The values in the table are computed ones: the shear modulus and minimum optical phonon frequency of 13 crystals of space group Amm2, from PET-OMAD-S runs in UPET 0.3.1.

```
crystal      shear modulus (GPa)  min. optical phonon at Γ (cm⁻¹)
Mg4TeSe2S                     12                            35.55
Si7Sn                         41                            47.79
BaHfPt2                       15                            52.59
Ca2InSb                       19                            57.64
Nb3Zn4W3                      69                            58.29
Ca2GaSb                       23                            70.56
Zr5HfTi4Si6                   73                            71.76
Si7Ge                         49                            80.74
Ca2AlSb                       23                            95.00
TaNbSi2                       56                           114.57
Ti3WSi8                       88                           117.08
Ti3Mo3Si4                    109                           121.69
Ti2TaNbSi8                    89                           123.45
```

If you compare two crystals from the table, the one with the higher shear modulus usually also has the higher minimum optical phonon frequency. Compare Nb3Zn4W3 with Ca2AlSb. Although Nb3Zn4W3 has a higher shear modulus (69 GPa versus 23 GPa), its minimum optical phonon frequency is lower (58.29 cm⁻¹ versus 95.00 cm⁻¹). Ti3Mo3Si4 has the highest shear modulus in the table, at 109 GPa, and Mg4TeSe2S has the lowest shear modulus, at 12 GPa. The 4 crystals that contain titanium have a mean shear modulus of 90 GPa, the others one of 34 GPa.